Volume per atom, maximum atomic spin moment and formation energy across crystals that contain oxygen

For 11 crystals that contain oxygen we have calculated the volume per atom, maximum atomic spin moment and formation energy with PBE+U, using VASP 6.6.1, and the results are collected in the following table.

```
crystal	structure	volume per atom (Å³)	max. spin moment of an atom (μB)	formation energy (eV/atom)
Fe3Ag2Pb2O6	C2/m	16.89	3.59	-0.927
NaCr11O17	R3m	12.86	3.58	-2.168
Ba3Mn2CrO9	R3m	13.51	3.08	-2.511
Ba3LaCr2O8	Amm2	14.84	2.90	-2.915
CaCoSiO4	Pnma	12.58	2.73	-2.849
SrCo3O4	P1	12.26	2.62	-1.578
SrV2Ge2O8	P-3c1	16.42	1.88	-2.444
Co3Ni2AgO8	R3m	10.31	1.79	-1.095
Rb4V2NiO6	C2/m	20.41	1.76	-1.739
SrYNi2O5	P4/mmm	12.39	1.59	-2.325
Cs2Na4Ni2O5	P4_2/mnm	17.42	1.58	-1.304
```

The formation energy is highest for Fe3Ag2Pb2O6, where it reaches -0.927 eV/atom, and lowest for Ba3LaCr2O8, where it comes to -2.915 eV/atom. In this table, the formation energy and the maximum atomic spin moment show no clear relation to each other. Among the crystals, 3 contain chromium. Their formation energy averages -2.531 eV/atom, and that of the others averages -1.783 eV/atom.